Calculations with PBEsol in VASP 6.6.1 provide the formation energy, lattice parameter a and Debye temperature of the 7 crystals of space group Im-3m that contain iridium shown in the table below.

| crystal | formation energy (eV/atom) | a (Å) | elastic Debye temperature (K) |
|---|---|---|---|
| Ga4CoIr3 | -0.3659 | 5.977 | 282.1 |
| AlGa3Ir4 | -0.5328 | 6.027 | 288.0 |
| Sc3AlIr4 | -0.9908 | 6.277 | 359.9 |
| Al3GaIr4 | -0.8024 | 5.996 | 370.7 |
| ScAl3Ir4 | -0.9589 | 6.079 | 404.8 |
| Al4RhIr3 | -0.9826 | 5.973 | 432.2 |
| Al4Rh3Ir | -1.0573 | 5.954 | 463.7 |

At the extremes of the table are Al4Rh3Ir, whose Debye temperature of 463.7 K is the highest Debye temperature listed, and Ga4CoIr3, whose Debye temperature of 282.1 K is the lowest Debye temperature. In general, the formation energy decreases as the Debye temperature increases, although the correspondence is not strict. ScAl3Ir4 departs from this trend. Its Debye temperature is higher than that of Sc3AlIr4 (404.8 K against 359.9 K), yet its formation energy is higher (-0.9589 eV/atom against -0.9908 eV/atom). The mean Debye temperature is 313.6 K among the 3 crystals that contain gallium and 415.1 K among those that do not.